For 17 crystals that contain molybdenum, the formation energy, volume per atom and density were calculated in SevenNet 0.13.0 with SevenNet-0, and the table collects the results.

<table>
<tr><th>crystal</th><th>structure</th><th>formation energy (eV/atom)</th><th>volume per atom (Å³)</th><th>density (g/cm³)</th></tr>
<tr><td>MoSnS4</td><td>Imma</td><td>-0.5079</td><td>22.6</td><td>4.2</td></tr>
<tr><td>Zr2Mo</td><td>Fmmm</td><td>0.0840</td><td>20.4</td><td>7.6</td></tr>
<tr><td>Nb3Pt2Mo3</td><td>R32</td><td>-0.3836</td><td>16.7</td><td>11.9</td></tr>
<tr><td>W5Mo3</td><td>P2</td><td>-0.0183</td><td>16.2</td><td>15.5</td></tr>
<tr><td>TiMo7</td><td>P4/mmm</td><td>-0.1101</td><td>15.9</td><td>9.4</td></tr>
<tr><td>HfNbCr2Mo4</td><td>P4/mmm</td><td>0.0076</td><td>15.9</td><td>9.9</td></tr>
<tr><td>Nb2V3Mo</td><td>R-3m</td><td>-0.0879</td><td>15.7</td><td>7.7</td></tr>
<tr><td>AlPtMo6</td><td>Pm-3</td><td>-0.2650</td><td>15.6</td><td>10.6</td></tr>
<tr><td>PtIrWMo</td><td>Pmm2</td><td>-0.3979</td><td>15.4</td><td>18.0</td></tr>
<tr><td>Cr2MoGe6</td><td>C222</td><td>-0.0749</td><td>15.0</td><td>7.8</td></tr>
<tr><td>Ru5Mo3</td><td>R32</td><td>-0.0397</td><td>14.8</td><td>11.1</td></tr>
<tr><td>WMoSi4</td><td>C2/m</td><td>-0.4933</td><td>13.7</td><td>7.9</td></tr>
<tr><td>Mo4BP2C</td><td>P-3m1</td><td>-0.5249</td><td>12.9</td><td>7.6</td></tr>
<tr><td>Mo2C</td><td>Fd-3m</td><td>-0.1653</td><td>12.7</td><td>8.9</td></tr>
<tr><td>ZnMoN2</td><td>P-3m1</td><td>-0.0519</td><td>10.6</td><td>7.4</td></tr>
<tr><td>WMoC2</td><td>Imm2</td><td>-0.0857</td><td>10.5</td><td>12.0</td></tr>
<tr><td>MoB2</td><td>P6/mmm</td><td>-0.3680</td><td>8.9</td><td>7.3</td></tr>
</table>

The formation energy and the volume per atom did not appear to be related in any clear way here. Of all entries, the volume per atom was largest for MoSnS4 (22.6 Å³) and smallest for MoB2 (8.9 Å³). For the crystals that contain carbon, 3 in all, the mean volume per atom came to 12.0 Å³. The others averaged 15.5 Å³.